Calculated lattice parameter a and density, crystals of space group P2_1/c that contain selenium

The table lists the lattice parameter a and density of 12 crystals of space group P2_1/c that contain selenium. All values were calculated with PET-OMat-S in UPET 0.3.1.

```
crystal  a (Å)  density (g/cm³)
NiSeS    5.846            5.764
TaSeN    5.585           10.261
Pd7Se2   5.553           10.352
K3GaSe3  8.231            3.054
BaPSe3   7.185            4.428
MnSe2O6  5.153            3.874
RbBSe3   7.546            3.802
CrSe2O6  5.180            3.697
MnTeSe   6.076            7.606
OsSbSe   6.469           10.520
Pt5Se4   6.663           12.442
Ag2Se    7.439            7.476
```

K3GaSe3 came out with the largest lattice parameter a (8.231 Å), while MnSe2O6 had the smallest (5.153 Å). The lattice parameter a and the density showed no clear relation in this table.